### Minimum direct gaps of crystals of space group P-1

The values in this table were calculated, not taken from elsewhere: minimum direct gaps for 8 crystals of space group P-1, from GLLB-SC runs in GPAW 26.7.0. All structures had been relaxed with PBE+D3(BJ) first, and the calculations here were done on those. Unlike the other columns, the mean atomic mass came from the formula alone.

| crystal | minimum direct gap (eV) | mean atomic mass (u) |
|---|---|---|
| Re3Te2Se2Br | 1.089 | 131.5 |
| MoTe4Br | 1.187 | 114.4 |
| TeI | 1.256 | 127.2 |
| NbSe2Br2 | 1.689 | 82.1 |
| ReSeS | 1.718 | 99.1 |
| As2S3 | 2.906 | 49.2 |
| VAsO5 | 2.918 | 29.4 |
| P2S3 | 3.082 | 31.6 |

The smallest minimum direct gap belonged to Re3Te2Se2Br (1.089 eV) and the largest minimum direct gap to P2S3 (3.082 eV). The mean atomic mass and the minimum direct gap tended to move in opposite directions: where the mean atomic mass was higher, the minimum direct gap was mostly smaller. This did not hold for TeI compared with MoTe4Br. With a higher mean atomic mass of 127.2 u against 114.4 u, TeI still had a larger minimum direct gap, 1.256 eV against 1.187 eV. Averaged over the 3 crystals that contain tellurium, the minimum direct gap was 1.177 eV. For the others the mean was 2.463 eV.